**Point defects in crystals that contain molybdenum: outward shift of the neighbours and density of states near the Fermi level**

This section treats 16 point defects in crystals that contain molybdenum. The table gives their outward shift of the neighbours and density of states near the Fermi level, each computed with PBE+D3(BJ) in VASP.

| crystal | crystal structure | defect | mean outward shift of neighbours (Å) | DOS within 0.4 eV of the Fermi level (states/eV per atom) |
|---|---|---|---|---|
| TiMo3Te4S4 | P3m1 | Te vacancy (site 1 of 4), cell of 35 atoms | 0.286 | 0.306 |
| NbW2MoSe8 | Pmm2 | Se-on-W antisite (site 2 of 2), cell of 24 atoms | 0.189 | 0.474 |
| TaMo3Te2S6 | P-6m2 | S vacancy (site 2 of 3), cell of 35 atoms | 0.188 | 0.207 |
| TiPtMo2S8 | P3m1 | Mo vacancy (site 2 of 2), cell of 35 atoms | 0.085 | 0.470 |
| NbWMo2S8 | P3m1 | Mo vacancy (site 2 of 2), cell of 35 atoms | 0.054 | 0.426 |
| VMoSe2S2 | P-6m2 | Mo-on-V antisite, cell of 24 atoms | 0.043 | 0.334 |
| TaMo3S8 | Pmm2 | S-on-Mo antisite (site 2 of 3), cell of 24 atoms | 0.040 | 0.368 |
| ReMoSn2S8 | P3m1 | S vacancy (site 7 of 8), cell of 35 atoms | 0.020 | 0.326 |
| ReMoS4 | Pmma | Mo-on-Re antisite, cell of 24 atoms | 0.009 | 0.367 |
| NbW2MoS8 | P-6m2 | W vacancy, cell of 35 atoms | 0.001 | 0.241 |
| W3MoTe8 | Pm | W vacancy (site 1 of 3), cell of 23 atoms | −0.004 | 0.463 |
| NbMo3S8 | Pmm2 | S vacancy (site 2 of 4), cell of 23 atoms | −0.019 | 0.333 |
| WMo3Te5Se3 | Pm | Te vacancy (site 3 of 5), cell of 23 atoms | −0.025 | 0.410 |
| Ta2WMoS8 | Pmm2 | Mo-on-Ta antisite (site 1 of 2), cell of 24 atoms | −0.029 | 0.280 |
| TaMoSe4 | P-6m2 | Se vacancy (next to 3 Mo), −0.75% biaxial strain in the (0001) plane, cell of 23 atoms | −0.035 | 0.468 |
| TaWMo2Se8 | Pmm2 | Se vacancy (next to 2 Mo and 1 Ta), cell of 23 atoms | −0.103 | 0.234 |

The outward shift of the neighbours does not follow the density of states near the Fermi level in any evident way here. The outward shift of the neighbours spans a range from −0.103 Å for the Se vacancy in TaWMo2Se8 to 0.286 Å for the Te vacancy in TiMo3Te4S4.